Crystals of space group R3c: electronic permittivity and Grüneisen parameter

For 7 crystals of space group R3c we calculated electronic permittivity and Grüneisen parameter with PBEsol, using VASP 6.6.1, and collected the results in the table.

```
crystal  electronic relative permittivity  Grüneisen parameter at 300 K
AlBiO3                              6.233                          0.93
LiNbO3                              5.483                          1.38
NaNbO3                              5.418                          1.13
LiTaO3                              5.189                          1.43
ScAlO3                              4.242                          1.01
AlInO3                              4.213                          0.99
AlGaO3                              3.801                          1.34
```

AlBiO3 tops the table in electronic permittivity with 6.233, while AlGaO3 comes last with 3.801. For these crystals, the Grüneisen parameter and the electronic permittivity show no evident connection. A mean electronic permittivity of 4.622 holds for the 4 crystals that contain aluminium, compared with 5.363 for the others.